Calculated minimum direct gaps of crystals of three elements

The table lists the minimum direct gaps of 9 crystals of three elements, calculated with LDA in GPAW 26.7.0. Structural relaxation had been carried out separately, with HSE06+D3. No calculation is needed for the mean atomic mass, which follows from the formula.

| crystal | structure | minimum direct gap (eV) | mean atomic mass (u) |
|---|---|---|---|
| AsOF | Cc | 4.2 | 36.6 |
| ScNbF8 | Amm2 | 4.1 | 29.0 |
| AuCN | P6mm | 3.3 | 74.3 |
| CuCN | P6mm | 3.1 | 29.9 |
| AgCN | P6mm | 2.8 | 44.6 |
| Ga2SnI6 | R3 | 1.8 | 113.3 |
| Ga8Se5S3 | P3m1 | 0.9 | 65.6 |
| InSiTe3 | P-31m | 0.6 | 105.1 |
| Bi4Sb2Se3 | P-3m1 | 0.5 | 146.3 |

At the extremes of minimum direct gap stand AsOF with 4.2 eV and Bi4Sb2Se3 with 0.5 eV. On the whole, the minimum direct gap falls as the mean atomic mass rises, though not in every case. A counterexample is AuCN, whose mean atomic mass of 74.3 u is higher than the 44.6 u of AgCN, while its minimum direct gap, 3.3 eV, is larger than the 2.8 eV found for AgCN. The series CuCN 3.1 eV, AgCN 2.8 eV, AuCN 3.3 eV changes one element down a group, but the minimum direct gap neither rises nor falls throughout.